The table below lists the band gaps of 9 crystals of space group P3m1, calculated with PBEsol in GPAW with local orbitals. Relaxation of the crystal structures had been carried out with r2SCAN beforehand. The column for mean atomic mass follows from each formula and is not an output of the calculations.

```
crystal     band gap (eV)  mean atomic mass (u)
HgPbS2              0.664                 118.0
CdPbS2              1.132                  95.9
SiGeSn2             0.000                  84.5
ZnPbS2              0.743                  84.2
MgPbS2              1.097                  73.9
Zn2BeTeSe2          1.280                  70.9
Ge5C                0.000                  62.5
Si2Ge2SnC           0.000                  55.4
AlBPN               1.312                  20.7
```

The series ZnPbS2 0.743 eV, CdPbS2 1.132 eV, HgPbS2 0.664 eV replaces one element by the next one down its group. Band gap goes up at some steps and down at others. There is no evident trend linking mean atomic mass to band gap in the data below. Mean band gap: 0.000 eV for the 3 crystals that contain germanium, 1.038 eV for all others.